## Crystals that contain molybdenum: minimum direct gaps

The table lists the minimum direct gaps of 6 crystals that contain molybdenum, calculated with PBE in SIESTA. Structural relaxation was carried out beforehand with rev-vdW-DF2. The column of mean atomic masses follows from the formulas and requires no calculation of the crystals.

| crystal | structure | minimum direct gap (eV) | mean atomic mass (u) |
|---|---|---|---|
| W2Mo2Te7S | Cm | 0.764 | 124 |
| MoTe2 | P6_3/mmc | 0.997 | 117 |
| WMoSe2S2 | P3m1 | 1.433 | 84 |
| MoO3 | Pnma | 2.568 | 36 |
| WMoO4 | P-3m1 | 1.253 | 57 |
| WMoS4 | P-3m1 | 1.520 | 68 |

A larger minimum direct gap is mostly accompanied by a lower mean atomic mass in this table. An exception is WMoSe2S2: its minimum direct gap is larger than that of WMoO4 (1.433 eV against 1.253 eV), yet its mean atomic mass is higher (84 u against 57 u). With 2.568 eV, the minimum direct gap of MoO3 is the largest in the set. With 0.764 eV, that of W2Mo2Te7S is the smallest.